### Table of density, volume per atom and formation energy, crystals that contain aluminium

Calculated values of density, volume per atom and formation energy for 7 crystals that contain aluminium follow. Method: PBEsol. Program: VASP.

<table>
<tr><th>crystal</th><th>structure</th><th>density (g/cm³)</th><th>volume per atom (Å³)</th><th>formation energy (eV/atom)</th></tr>
<tr><td>AlAu2BSe4</td><td>I-4</td><td>7.346</td><td>21.12</td><td>-0.1838</td></tr>
<tr><td>Y3AlN4</td><td>Cmmm</td><td>5.582</td><td>13.00</td><td>-1.5439</td></tr>
<tr><td>Sc2AlGa3</td><td>R-3m</td><td>5.296</td><td>17.04</td><td>-0.5643</td></tr>
<tr><td>Al4Rh</td><td>I4/m</td><td>4.794</td><td>14.61</td><td>-0.4069</td></tr>
<tr><td>Al2BSb2As</td><td>P3m1</td><td>4.427</td><td>23.96</td><td>0.2819</td></tr>
<tr><td>AlN</td><td>P6_3/mmc</td><td>3.483</td><td>9.77</td><td>-1.4288</td></tr>
<tr><td>Al7Si</td><td>P4/mmm</td><td>2.834</td><td>15.89</td><td>0.0324</td></tr>
</table>

Where the volume per atom is larger, the formation energy is usually higher too. Compare AlAu2BSe4 and Al7Si: volume per atom 21.12 Å³ against 15.89 Å³, formation energy -0.1838 eV/atom against 0.0324 eV/atom. Despite the larger volume per atom, AlAu2BSe4 has the lower formation energy. Y3AlN4 sits at the bottom in formation energy with -1.5439 eV/atom. Al2BSb2As sits at the top with 0.2819 eV/atom.